## Comparison of maximum zone-centre phonon frequency without LO shift, volume per atom and minimum direct gap across crystals that contain indium

For 10 crystals that contain indium, the maximum zone-centre phonon frequency without LO shift, volume per atom and minimum direct gap were calculated with PBE+D3(BJ) in CP2K. The results follow.

```
crystal     structure  max. phonon at Γ, no LO shift (cm⁻¹)  volume per atom (Å³)  minimum direct gap (eV)
GaInSe2         P-6m2                                285.78                 27.00                     0.38
In4SeS3            Pm                                307.45                 24.10                     1.38
InAlSb2         P-4m2                                312.05                 32.18                     0.51
InAlSb2           R3m                                312.45                 32.14                     0.40
In4AsP3          Amm2                                318.11                 26.52                     0.23
Al3InSbAs3       Ima2                                364.44                 25.72                     0.64
AlInAsP           R3m                                383.43                 24.23                     0.70
LiInO2           R-3m                                478.16                 11.10                     2.39
GaInO3            R-3                                625.26                 11.55                     1.63
GaInN2           P3m1                                643.03                 13.77                     0.23
```

Crystals with a higher maximum zone-centre phonon frequency without LO shift tend to have a smaller volume per atom. An exception is In4AsP3. With a higher maximum zone-centre phonon frequency without LO shift than In4SeS3 (318.11 cm⁻¹ and 307.45 cm⁻¹), it has the larger volume per atom (26.52 Å³ and 24.10 Å³).